### Computed Drude plasma energy and formation energy across crystals of two elements

This table gives the Drude plasma energy and formation energy of 7 crystals of two elements as calculated with r2SCAN in the unnamed plane-wave code.

```
crystal           Drude plasma energy (eV)  formation energy (eV/atom)
ScTa5 (P-62m)                        3.263                       0.302
Nb3W (Fm-3m)                         8.604                      -0.024
TiH2 (fluorite)                      2.951                      -0.546
ScRu (CsCl type)                     7.603                      -0.581
ZrSi2 (Fddd)                         5.558                      -0.532
TiAl2 (P-3m1)                        5.362                      -0.159
NiCu (R-3m)                          5.627                       0.046
```

Between the formation energy and the Drude plasma energy, no consistent trend can be seen here. In the Drude plasma energy column, the top value is found for Nb3W and the bottom value for TiH2, 8.604 eV and 2.951 eV respectively.